We compute the elastic constant C12, elastic constant C44 and Young's modulus of 16 crystals of three elements with MACE-MPA-0+D3(BJ), using MACE, and collect the results in the table below.

| crystal | structure | C12 (GPa) | C44 (GPa) | Young's modulus (GPa) |
|---|---|---|---|---|
| Al2TeSe | P3m1 | 22.58 | 10.73 | 38.66 |
| PaYO4 | I4_1/amd | 100.45 | 54.33 | 202.11 |
| MoTeSe | R3m | 33.61 | 14.02 | 69.03 |
| HgZnTe2 | P6_3mc | 39.11 | 13.69 | 42.08 |
| ZnSO4 | F-43m | 63.34 | 13.98 | 26.76 |
| Ge2SeS3 | P3m1 | 57.38 | 9.23 | 58.21 |
| WMoSe4 | P-6m2 | 32.60 | 15.69 | 94.30 |
| Ce3ZrO8 | P4/mmm | 206.55 | 44.93 | 189.92 |
| Al7Sb3As4 | R3m | 51.02 | 25.84 | 76.38 |
| TaAgN2 | R-3m | 122.76 | 34.16 | 178.35 |
| Ga2TeSe | R3m | 21.76 | 12.85 | 46.39 |
| ZnSn7O8 | I4mm | 82.01 | 15.67 | 52.05 |
| Bi3SbSe6 | R-3m | 28.34 | 17.61 | 41.85 |
| GaAlAs2 | P-4m2 | 38.11 | 48.62 | 93.23 |
| Bi2Te2Se | R3m | 24.71 | 20.86 | 43.01 |
| AlGa4Sb5 | I-4m2 | 23.22 | 37.36 | 67.03 |

Of all entries, PaYO4 shows the highest Young's modulus, at 202.11 GPa, while ZnSO4 shows the lowest Young's modulus, at 26.76 GPa. The elastic constant C44 and the Young's modulus follow a common trend: where the elastic constant C44 is higher, the Young's modulus is usually higher too. The trend does not hold for Bi3SbSe6 and Ge2SeS3. Although the elastic constant C44 of Bi3SbSe6 is higher (17.61 GPa against 9.23 GPa), its Young's modulus is lower (41.85 GPa against 58.21 GPa). The 3 crystals that contain zinc have a mean Young's modulus of 40.30 GPa, and the remaining ones a mean Young's modulus of 92.19 GPa.